## The formation energy and density of states near the Fermi level of crystals that contain niobium

We look at the formation energy and density of states near the Fermi level of 10 crystals that contain niobium. The numbers are calculated, not measured. The method is r2SCAN, and the program is VASP 6.6.1.

| crystal | structure | formation energy (eV/atom) | DOS within 0.2 eV of the Fermi level (states/eV per atom) |
|---|---|---|---|
| TaNbAs2 | R-3m | −0.1925 | 0.84 |
| HfNb2VC4 | R3m | −0.7581 | 0.40 |
| TaNb3C2N2 | Pm | −0.8534 | 0.51 |
| Ta3Nb2 | I4/mmm | −0.0030 | 1.34 |
| ZrNbN2 | R-3m | −1.5870 | 0.35 |
| SrNb2SnO6 | P4/mmm | −2.5947 | 0.34 |
| NbSiC | P4/nmm | −0.1143 | 0.44 |
| BaSrHfNbO6 | F-43m | −3.4079 | 0.23 |
| TaNb4N5 | R-3m | −1.1211 | 0.46 |
| NbW2Si5Ge | Cm | −0.2901 | 0.25 |

Crystals with a higher density of states near the Fermi level mostly have a higher formation energy as well. This is a tendency, not a strict rule. TaNb4N5 and NbW2Si5Ge do not fit the tendency. TaNb4N5 has a higher density of states near the Fermi level (0.46 states/eV per atom, against 0.25 states/eV per atom for NbW2Si5Ge). Its formation energy is lower all the same (−1.1211 eV/atom, against −0.2901 eV/atom).